# Calculated Poisson's ratio, density and elastic constant C12 for crystals of the Cu3Au type

The table lists 8 crystals of the Cu3Au type with their Poisson's ratio, density and elastic constant C12. I calculated all values with PET-OMAD-S in UPET 0.3.1.

```
crystal,Poisson's ratio,density (g/cm³),C12 (GPa)
TaIr3,0.24,21.50,220.51
TaCo3,0.25,12.86,184.17
LiPt3,0.29,17.58,160.49
BaBi3,0.30,9.80,35.96
LiIn3,0.34,6.52,29.96
Ag3Au,0.35,12.98,103.42
InAg3,0.40,10.25,86.50
YPb3,0.42,10.61,52.51
```

On the whole, the elastic constant C12 follows the density: a higher density mostly comes with a higher elastic constant C12. I note an exception in LiPt3 and TaCo3. The density is 17.58 g/cm³ for LiPt3 and 12.86 g/cm³ for TaCo3, and the elastic constant C12 is 160.49 GPa and 184.17 GPa, so the elastic constant C12 of LiPt3 is lower. I note that TaCo3 and Ag3Au are close in density, 12.86 g/cm³ versus 12.98 g/cm³, yet far apart in elastic constant C12, 184.17 GPa versus 103.42 GPa.